Calculated minimum direct gap and formation energy for a set of crystals of space group P4mm that contain oxygen

For 9 crystals of space group P4mm that contain oxygen, the minimum direct gap and formation energy given below were computed with GPAW at the PBEsol level. The mean atomic mass requires no calculation and is obtained from the chemical formula.

```
crystal     mean atomic mass (u)  minimum direct gap (eV)  formation energy (eV/atom)
Sr2ZrHfO6                  54.09                      3.7                      -3.359
Ba2TiSnO6                  53.72                      3.1                      -2.748
Sr2ZrSnO6                  48.12                      3.0                      -2.827
Li2TaNbO6                  38.37                      2.6                      -2.611
Na2TaNbO6                  41.58                      2.5                      -2.612
SrCaTiSnO6                 39.03                      2.4                      -2.708
K2TaNbO6                   44.80                      2.4                      -2.667
Ta3NbO10                   56.84                      1.2                      -2.666
TaNb2VO10                  41.26                      0.2                      -2.475
```

With some exceptions, the crystals with a larger minimum direct gap show a lower formation energy. One departure from the trend concerns Li2TaNbO6 and SrCaTiSnO6: the minimum direct gap of Li2TaNbO6 is larger (2.6 eV versus 2.4 eV), yet its formation energy (-2.611 eV/atom) is higher than that of SrCaTiSnO6 (-2.708 eV/atom). The mean minimum direct gap is 1.8 eV for the 5 crystals that contain niobium and 3.0 eV for all others. Descending one group of the periodic table, as in Li2TaNbO6 2.6 eV, Na2TaNbO6 2.5 eV, K2TaNbO6 2.4 eV, the minimum direct gap falls monotonically.